For 15 crystals that contain silver we calculated the formation energy, elastic constant C12 and transverse speed of sound with PET-OMat-S, using UPET, and the results are collected in the table below.

```
crystal             formation energy (eV/atom)  C12 (GPa)  transverse speed of sound (km/s)
AgMo3 (Cu3Au type)                      0.4056      179.9                              2.83
NiAgRu2 (P4/mmm)                        0.5174      173.7                              2.54
AlAgRhRu (F-43m)                       −0.0402      161.4                              2.28
Gd2AgGe2 (P4/mbm)                      −0.7051       56.5                              2.13
Ni3Ag4Ir (R3m)                          0.2540      119.6                              2.09
YAg2B2C (I4/mmm)                       −0.0626      146.6                              1.98
MgScTlAg (F-43m)                       −0.2505       51.8                              1.87
In4NiAg (P4/mmm)                       −0.0826       36.5                              1.82
AlAgHg2S4 (I-42m)                      −0.4435       48.8                              1.79
TiAgPt2 (P-6m2)                        −0.4315      107.3                              1.71
Ta2Ag (CdI2 type)                       0.3817      129.4                              1.62
ZnAgAuGeTe4 (I-4)                      −0.1759       37.9                              1.60
InNi3AgBi (P3m1)                        0.0956      102.2                              1.55
TiGa2Ag (Heusler)                      −0.0812       79.4                              1.50
LaAg2 (P6/mmm)                         −0.3099       62.2                              1.32
```

As a rule, though not in every case, the crystals with a higher elastic constant C12 are also those with a higher formation energy. A counterexample is Gd2AgGe2, whose elastic constant C12 (56.5 GPa) is higher than that of In4NiAg (36.5 GPa) but whose formation energy (−0.7051 eV/atom) is lower than the value for In4NiAg (−0.0826 eV/atom). At one end of the range sits NiAgRu2, whose formation energy is 0.5174 eV/atom, and at the other end sits Gd2AgGe2, with −0.7051 eV/atom.